Calculated volume per atom, minimum optical phonon frequency and minimum direct gap for crystals of three elements

For 6 crystals of three elements we calculated the volume per atom, minimum optical phonon frequency and minimum direct gap with PBEsol in GPAW 26.7.0, and the table collects those values.

| crystal | structure | volume per atom (Å³) | min. optical phonon at Γ (cm⁻¹) | minimum direct gap (eV) |
|---|---|---|---|---|
| LiBeAs | P4/nmm | 14.312 | 112 | 1.272 |
| Al4SbAs3 | P3m1 | 24.412 | 44 | 0.593 |
| KCaBi | P4/nmm | 39.684 | 52 | 1.143 |
| LaAuO2 | R-3m | 19.091 | 81 | 2.571 |
| BeHgS2 | R3m | 19.348 | 58 | 0.850 |
| Al3InSb4 | Amm2 | 30.297 | 35 | 0.841 |

A crystal with a higher minimum optical phonon frequency here usually has a smaller volume per atom, though it isn't a strict rule. Against the trend, KCaBi has a higher minimum optical phonon frequency than Al4SbAs3, 52 cm⁻¹ against 44 cm⁻¹, and a volume per atom that is larger, 39.684 Å³ against 24.412 Å³. Among these crystals, KCaBi has the largest volume per atom, 39.684 Å³, while LiBeAs has the smallest, 14.312 Å³.